Calculated density and volume per atom of crystals of space group Cm that contain arsenic

The density and volume per atom shown here for 11 crystals of space group Cm that contain arsenic were not measured but calculated, with PBE as implemented in the unnamed code. Unlike the other columns, the mean atomic mass was derived from the formula of each crystal rather than calculated. Whether all of these crystals could be prepared was not shown by the calculations, and several existed only in theory.

\begin{tabular}{lrrr}
\hline
crystal & mean atomic mass (u) & density (g/cm³) & volume per atom (Å³) \\
\hline
AlGa2InAs4 & 73 & 4.82 & 25.0 \\
Ga2AsP & 61 & 4.58 & 22.2 \\
Bi2SbAs3 & 127 & 7.38 & 28.7 \\
SbAs6P5 & 61 & 4.23 & 23.7 \\
Al2AsP & 40 & 3.00 & 22.1 \\
GaInSbAs & 95 & 5.31 & 29.8 \\
ScBAs2 & 51 & 4.87 & 17.5 \\
In2AsP & 84 & 4.98 & 28.0 \\
Ca2Mg4As3N & 42 & 3.22 & 21.5 \\
Sr2Ca2LiGaAs4 & 63 & 3.97 & 26.4 \\
Bi5SbAs6 & 135 & 7.69 & 29.1 \\
\hline
\end{tabular}

- Crystals with a larger volume per atom generally also had a higher mean atomic mass.
- This did not hold for Al2AsP and ScBAs2. The volume per atom of Al2AsP, 22.1 Å³, exceeded that of ScBAs2, 17.5 Å³, but the mean atomic mass of Al2AsP was lower, at 40 u against 51 u.
- Averaged over the 4 crystals that contain antimony, the volume per atom was 27.8 Å³, compared with 23.2 Å³ for the remaining crystals.